The table below lists distance to the site's neighbours and change in volume per atom for 7 mercury-doped crystals. These are calculated values, obtained with r2SCAN+SOC using the unnamed plane-wave code.

```
crystal  crystal structure                      defect  mean distance to neighbours (Å)  change in volume (%)
InPt7                Fm-3m  Hg-doped, cell of 32 atoms                            2.826                   0.0
Ta2GaC            P6_3/mmc  Hg-doped, cell of 32 atoms                            2.997                   1.2
AuPS4                  I-4  Hg-doped, cell of 24 atoms                            2.546                   3.3
InMo6As               Pm-3  Hg-doped, cell of 32 atoms                            2.815                  -0.1
In2Pt         antifluorite  Hg-doped, cell of 24 atoms                            2.815                   0.0
Al3Ni2               P-3m1  Hg-doped, cell of 30 atoms                            2.735                   1.5
CdP2                Pna2_1  Hg-doped, cell of 24 atoms                            2.576                  -0.3
```

The distance to the site's neighbours is largest for Hg-doped Ta2GaC, with 2.997 Å, and smallest for Hg-doped AuPS4, with 2.546 Å. In this table there is no clear relation between the change in volume per atom and the distance to the site's neighbours.